Using VASP 6.6.1 and rev-vdW-DF2, we determined the density, formation energy and volume per atom of 9 crystals of three elements. The table summarizes these results. The mean atomic mass was not a result of the calculations but followed from the chemical formula.

| crystal | structure | density (g/cm³) | formation energy (eV/atom) | mean atomic mass (u) | volume per atom (Å³) |
|---|---|---|---|---|---|
| Pb8Se7S | Pmmm | 8.027 | -0.58 | 140.2 | 29.0 |
| HfSn3Se8 | P-3m1 | 6.197 | -0.55 | 97.2 | 26.0 |
| Zr2TeS3 | P3m1 | 4.664 | -1.34 | 67.7 | 24.1 |
| Nb2TeS3 | P3m1 | 5.407 | -1.00 | 68.3 | 21.0 |
| Ti2TeS3 | P3m1 | 4.220 | -1.14 | 53.3 | 21.0 |
| Pt2Se3S | P3m1 | 9.166 | -0.39 | 109.9 | 19.9 |
| Al5Cu2Ag5 | P3m1 | 6.978 | -0.02 | 66.8 | 15.9 |
| TiGeO3 | R-3 | 3.970 | -2.47 | 33.7 | 14.1 |
| SiSnC2 | R3m | 5.156 | 0.60 | 42.7 | 13.8 |

Crystals with a higher mean atomic mass mostly showed a larger volume per atom as well. One deviation concerned Pt2Se3S and Zr2TeS3. Although Pt2Se3S had the higher mean atomic mass, with 109.9 u against 67.7 u, its volume per atom (19.9 Å³) was smaller than that of Zr2TeS3 (24.1 Å³). The mean volume per atom was 25.0 Å³ among the 3 crystals that contain selenium and 18.3 Å³ among the others.